# Calculated minimum optical phonon frequency, elastic constant C44, linear thermal expansion coefficient at 300 K and elastic constant C11 of crystals that contain gold

This table lists 14 crystals that contain gold with their minimum optical phonon frequency, elastic constant C44, linear thermal expansion coefficient at 300 K and elastic constant C11. All values were calculated with PET-OMAD-S in UPET.

| crystal | structure | min. optical phonon at Γ (cm⁻¹) | C44 (GPa) | linear thermal expansion at 300 K (×10⁻⁶/K) | C11 (GPa) |
|---|---|---|---|---|---|
| Li3Au | Fm-3m | 175.9 | 29 | 34 | 40.55 |
| CaAuAs | half-Heusler | 95.0 | 16 | 25 | 88.28 |
| Au2Sn | I4/mmm | 75.8 | 19 | 22 | 104.80 |
| Li2AuGe | F-43m | 126.1 | 64 | 22 | 82.79 |
| LiAlAu2 | Heusler | 78.4 | 61 | 19 | 124.51 |
| Cu3Au | Cu3Au type | 116.3 | 66 | 17 | 191.44 |
| MgScAu2 | Heusler | 63.8 | 54 | 16 | 132.01 |
| CaAuSb | half-Heusler | 105.7 | 35 | 16 | 97.40 |
| BaAuAs | P6_3/mmc | 50.3 | 27 | 16 | 120.51 |
| Ga2Au | antifluorite | 140.5 | 17 | 15 | 92.97 |
| BaAuSb | P6_3/mmc | 44.1 | 23 | 15 | 111.97 |
| ScAu2 | I4/mmm | 98.1 | 65 | 13 | 155.19 |
| Zr3Au | Pm-3n | 89.4 | 51 | 9 | 221.42 |
| Ta3Au | Pm-3n | 71.5 | 45 | 8 | 357.17 |

At the top end of the linear thermal expansion coefficient at 300 K range stands Li3Au with 34 ×10⁻⁶/K. The bottom end is Ta3Au with 8 ×10⁻⁶/K. A higher elastic constant C11 usually comes with a smaller linear thermal expansion coefficient at 300 K in this table, with some exceptions. Not every pair follows this. LiAlAu2 has a higher elastic constant C11 than Ga2Au, 124.51 GPa against 92.97 GPa, yet its linear thermal expansion coefficient at 300 K is larger: 19 ×10⁻⁶/K against 15 ×10⁻⁶/K. Cu3Au and BaAuSb form a further exception. The elastic constant C11 of Cu3Au, 191.44 GPa, is higher than the 111.97 GPa of BaAuSb, whereas the linear thermal expansion coefficient at 300 K of Cu3Au, 17 ×10⁻⁶/K, is larger than the 15 ×10⁻⁶/K of BaAuSb. A mean linear thermal expansion coefficient at 300 K of 25 ×10⁻⁶/K is found for the 3 crystals that contain lithium, and one of 16 ×10⁻⁶/K for all others.